## Extinction coefficient at 589 nm and band gap for a set of crystals that contain arsenic

The table below lists the extinction coefficient at 589 nm and band gap of 10 crystals that contain arsenic, calculated with HSE06 in VASP. Mean atomic masses were derived from the formulas, not obtained from the calculations.

```
crystal	structure	mean atomic mass (u)	extinction coefficient at 589 nm	band gap (eV)
Mg2HgAs2	P3m1	79.81	1.14	0.4
MgAs4	P2_1/c	64.80	0.37	0.7
MgAs3P	Pc	56.01	0.30	0.7
MgAs2P2	P2_1/c	47.22	0.18	0.8
ScAg2AsS4	P2/m	57.98	0.61	0.8
Mg2ZnAs2	P3m1	52.77	0.14	1.0
Mg2AsP7	P1	34.04	0.10	1.1
GaAs	wurtzite	72.32	0.15	1.3
MgSiAs2	I-42d	50.56	0.00	1.8
BAs	zinc blende	42.87	0.00	1.8
```

Where band gap is larger, extinction coefficient at 589 nm is usually lower. One exception: ScAg2AsS4 has the larger band gap (0.8 eV against 0.7 eV for MgAs3P), yet its extinction coefficient at 589 nm (0.61) is higher than that of MgAs3P (0.30).